This log entry collects the gap between filled and empty levels and maximum atomic spin moment of 8 point defects in crystals that contain manganese, calculated at the r2SCAN level in GPAW.

```
crystal    crystal structure                                     defect  gap between filled and empty levels (eV)  max. spin moment of an atom (μB)
MnAgPO4                  P-1                 Si-doped, cell of 28 atoms                                       0.0                               4.4
MnSbSe2I                C2/m                                     25% Sn                                       0.0                               4.3
MnAl2O4               spinel               Mn vacancy, cell of 27 atoms                                       0.0                               4.1
MnCO3                   R-3c               Mn vacancy, cell of 39 atoms                                       0.0                               4.5
Na14Mn2O9                P-3  O vacancy (site 2 of 3), cell of 24 atoms                                       0.4                               4.2
MnS                     R-3m                 Ga-doped, cell of 28 atoms                                       0.5                               4.2
Mn3O4               I4_1/amd                                   16.7% Zn                                       0.7                               4.3
Rb2MnF4               I4/mmm                 Bi-doped, cell of 28 atoms                                       1.3                               4.5
```

For this set, maximum atomic spin moment shows no obvious dependence on gap between filled and empty levels.